The following table summarizes the mean nearest-neighbour distance, formation energy and density of 12 crystals that contain titanium, as calculated with MACE 0.3.16 at the MACE-MPA-0 level.

| crystal | mean nearest-neighbour distance (Å) | formation energy (eV/atom) | density (g/cm³) |
|---|---|---|---|
| HfTi2 (C2/m) | 2.9112 | 0.0333 | 8.1 |
| Ti2Pd (I4/mmm) | 2.7513 | -0.4613 | 7.0 |
| Ti3AlRh4 (Im-3m) | 2.6646 | -0.8353 | 8.3 |
| Ti3Pt3Si2Ge (P-62m) | 2.5141 | -0.8918 | 10.3 |
| TiS (NiAs type) | 2.4767 | -1.4501 | 4.5 |
| ZrHf2TiO8 (P-1) | 2.0305 | -3.4973 | 7.0 |
| Zr2HfTiO8 (Amm2) | 2.0095 | -3.4032 | 6.6 |
| BaTi4Pb3O12 (I4mm) | 2.0070 | -2.6680 | 6.5 |
| ZrTiO4 (P-4m2) | 1.9952 | -3.2160 | 5.1 |
| HfTiO4 (P2_12_12) | 1.9636 | -3.4245 | 7.0 |
| Hf2TiGeO8 (P2) | 1.9453 | -3.0721 | 6.6 |
| Hf2Ti4SiGeO16 (I222) | 1.9052 | -3.0719 | 5.3 |

A larger mean nearest-neighbour distance is generally accompanied by a higher formation energy, although the trend is not strict. An exception is found for ZrHf2TiO8 and Hf2Ti4SiGeO16. The mean nearest-neighbour distance of ZrHf2TiO8 is larger (2.0305 Å against 1.9052 Å), yet its formation energy is lower (-3.4973 eV/atom against -3.0719 eV/atom). Among the crystals considered, HfTi2 has the highest formation energy, at 0.0333 eV/atom, while the lowest formation energy, -3.4973 eV/atom, is obtained for ZrHf2TiO8. It should be kept in mind that such calculations give no indication of whether every one of these crystals can be synthesized. Some are known only on paper.